# Results for point defects in crystals that contain sulfur: maximum gap near the Fermi level and maximum atomic spin moment

For 10 point defects in crystals that contain sulfur, maximum gap near the Fermi level and maximum atomic spin moment were calculated with AM05 in SIESTA 5.4.2. The table sums up what came out. Structural relaxation was done separately and earlier, with PBE.

```
crystal   crystal structure                                            defect  max. gap near the Fermi level (eV)  max. spin moment of an atom (μB)
MnZnS2                   Cm                 Zn interstitial, cell of 33 atoms                                0.39                              4.34
LiScS2                 P3m1                        As-doped, cell of 36 atoms                                0.42                              0.62
MoS2                      –         Mo-on-S antisite, sheet, cell of 36 atoms                                0.65                              1.78
Mg4Te3S                P3m1                  H interstitial, cell of 33 atoms                                0.68                              0.42
S                    P3_121                        Br-doped, cell of 27 atoms                                1.26                              0.22
KSbP2S7                  C2  Sb-on-S antisite (site 1 of 4), cell of 33 atoms                                1.49                              0.68
GaS                       –                                   12.5% As, sheet                                1.58                              0.39
MgCdS2                 P3m1                        Mn-doped, cell of 36 atoms                                1.61                              4.51
Li5CuSO2             P4/mmm                S-on-Cu antisite, cell of 36 atoms                                2.47                              0.50
Mg8SeS7                P3m1        Mg vacancy (site 4 of 8), cell of 47 atoms                                2.76                              0.44
```

The Mg vacancy in Mg8SeS7 comes out on top for maximum gap near the Fermi level with 2.76 eV, while the Zn interstitial in MnZnS2 sits at the bottom with 0.39 eV. We could not find any clear link between maximum atomic spin moment and maximum gap near the Fermi level in these results.